**Crystals of space group I4mm: elastic constant C11, maximum zone-centre phonon frequency without LO shift, minimum optical phonon frequency and density**

Here are 18 crystals of space group I4mm with their elastic constant C11, maximum zone-centre phonon frequency without LO shift, minimum optical phonon frequency and density. The values come from MACE-MPA-0 calculations run in MACE 0.3.16.

| crystal | C11 (GPa) | max. phonon at Γ, no LO shift (cm⁻¹) | min. optical phonon at Γ (cm⁻¹) | density (g/cm³) |
|---|---|---|---|---|
| Sr3NbAlO7 | 248.9 | 723.40 | 72 | 4.968 |
| Li2TlCuO2 | 86.3 | 573.04 | 13 | 6.780 |
| ZrHfTiN3 | 443.2 | 556.45 | 117 | 8.803 |
| Zr2Ta3C2N3 | 514.7 | 544.55 | 41 | 11.384 |
| Ta2NbSiC2 | 366.9 | 535.57 | 73 | 10.033 |
| ScBiSO2 | 186.5 | 516.58 | 34 | 6.643 |
| ScBiSeO2 | 147.4 | 485.96 | 38 | 7.041 |
| CuSnO2 | 133.2 | 465.75 | 133 | 5.489 |
| SmCuBiO4 | 225.9 | 459.96 | 80 | 8.260 |
| YBiTeO2 | 146.5 | 423.14 | 55 | 7.513 |
| BaFe2BiP | 102.8 | 371.12 | 79 | 7.614 |
| Pt3IrSi4 | 286.5 | 360.25 | 67 | 12.880 |
| BaFe2SbP | 145.2 | 356.77 | 99 | 6.567 |
| EuGaRu2As | 148.5 | 260.45 | 67 | 8.698 |
| AlCuAg | 99.1 | 230.36 | 124 | 7.458 |
| CoNiRu | 387.8 | 216.75 | 145 | 10.072 |
| Ca4SbAs | 60.0 | 215.51 | 74 | 3.303 |
| ZrTaCu | 166.9 | 157.12 | 91 | 10.536 |

Zr2Ta3C2N3 has the highest elastic constant C11 in the table at 514.7 GPa, and Ca4SbAs the lowest at 60.0 GPa. Density and elastic constant C11 tend to move together here. The crystals with a higher density mostly show a higher elastic constant C11. BaFe2BiP and Sr3NbAlO7 go against this. BaFe2BiP has the higher density of the two (7.614 g/cm³ against 4.968 g/cm³), yet its elastic constant C11 is lower: 102.8 GPa against 248.9 GPa. For the 3 crystals that contain zirconium, the elastic constant C11 averages 374.9 GPa. The others average 184.8 GPa. ZrHfTiN3 and EuGaRu2As are close in density, 8.803 g/cm³ against 8.698 g/cm³. In elastic constant C11 they sit well apart, 443.2 GPa against 148.5 GPa.